### Crystals of space group P-4m2 that contain sulfur: formation energy and lattice parameter a

Below are the formation energy and lattice parameter a of 6 crystals of space group P-4m2 that contain sulfur. All values were calculated at the PBE+D3(BJ) level with CP2K 2026.2.

\begin{tabular}{lrr}
\hline
crystal & formation energy (eV/atom) & a (Å) \\
\hline
CdHgTeS & -0.378 & 4.4220 \\
Hg6SeS5 & -0.222 & 4.2315 \\
ZnHgTeS & -0.404 & 4.2291 \\
Cd6SeS5 & -0.706 & 4.1876 \\
MgHgS2 & -0.834 & 4.1368 \\
Zn2SeS & -0.753 & 3.9057 \\
\hline
\end{tabular}

On the whole, the formation energy follows the lattice parameter a: where the lattice parameter a is larger, the formation energy is usually higher too. One departure from the trend: CdHgTeS has a larger lattice parameter a than Hg6SeS5 (4.4220 Å versus 4.2315 Å), while its formation energy is lower (−0.378 eV/atom versus −0.222 eV/atom). At the upper end of the lattice parameter a values is CdHgTeS with 4.4220 Å. At the lower end is Zn2SeS with 3.9057 Å.